Calculated density of states near the Fermi level and work function for films with (110) faces

Calculated quantities: density of states near the Fermi level and work function. Set: 12 films with (110) faces. Method: r2SCAN. Program: VASP. Atomic positions and cell parameters were taken from a preceding PBE relaxation.

| crystal | crystal structure | film | DOS within 0.2 eV of the Fermi level (states/eV per atom) | work function (eV) |
|---|---|---|---|---|
| Co2NiIr(110) | Pmmm | 8.4 Å | 1.058 | 5.1 |
| V2CN(110) | P4/mmm | 6.2 Å | 0.870 | 4.0 |
| ScRu(110) | – | 9 Å, Sc at the surface | 0.807 | 4.0 |
| Mo(110) | bcc | 13.4 Å | 0.733 | 4.6 |
| TiTaRu2(110) | – | 9 Å, Ru at the surface | 0.655 | 4.7 |
| TaVC2(110) | P4/mmm | 8.7 Å | 0.530 | 3.8 |
| MnGa(110) | P4/mmm | 15.3 Å | 0.521 | 4.6 |
| PdBi2(110) | C2/m | 8.2 Å | 0.440 | 4.2 |
| MnNiAs(110) | half-Heusler | 8.0 Å | 0.403 | 4.4 |
| Ni2SiGe(110) | Pmm2 | 6.9 Å | 0.348 | 4.8 |
| Hf5CN4(110) | I4/m | 15.3 Å | 0.309 | 2.5 |
| InAu(110) | P4/mmm | 10.7 Å | 0.284 | 4.4 |

The largest value of density of states near the Fermi level is found for Co2NiIr(110), the smallest for InAu(110). The two values are 1.058 states/eV per atom and 0.284 states/eV per atom. In this set of crystals, density of states near the Fermi level shows no clear dependence on work function.